Calculated formation energy and density of 6 crystals of space group Amm2. Method RPBE, program SIESTA 5.4.2. Mean atomic mass: from the formula, not from the calculations.

```
crystal,formation energy (eV/atom),mean atomic mass (u),density (g/cm³)
Al11Ga,0.0143,31,3.041
Al11Cd,0.0506,34,3.283
La2GaCd,-0.3948,115,6.228
La2CdGe,-0.5454,116,6.236
Mo2SiGe3,-0.1327,73,7.864
NiIrSi,-0.4459,93,11.652
```

On the whole, the higher the formation energy, the lower the mean atomic mass. Against the trend, Al11Cd has a higher formation energy than Al11Ga, 0.0506 eV/atom against 0.0143 eV/atom, while its mean atomic mass of 34 u is higher than the 31 u of Al11Ga.